# Crystals of space group P-3m1 compared by band gaps

We calculated the band gaps for 7 crystals of space group P-3m1 with PBEsol in ABINIT 10.8.3, and the results are listed below. Before these calculations, the crystal structures had been relaxed with a different method, PBE. One column is different from the rest: the mean atomic mass follows from the formula and is not a calculated result.

| crystal | mean atomic mass (u) | band gap (eV) |
|---|---|---|
| SrMg2N2 | 32.8 | 1.7 |
| ScInCu2O4 | 43.9 | 0.6 |
| Hf2TiC3 | 73.5 | 0.0 |
| GeSn2Te2Se | 107.4 | 0.0 |
| ScInN2 | 46.9 | 0.7 |
| Ti3Ta3Al2C4 | 65.7 | 0.0 |
| Ca2PbF6 | 44.6 | 4.7 |

Crystals with a larger band gap mostly have a lower mean atomic mass. ScInN2 and ScInCu2O4 go against this. With 0.7 eV, ScInN2 has the larger band gap (for ScInCu2O4 it is 0.6 eV), but the mean atomic mass of ScInN2, 46.9 u, is higher than that of ScInCu2O4, 43.9 u.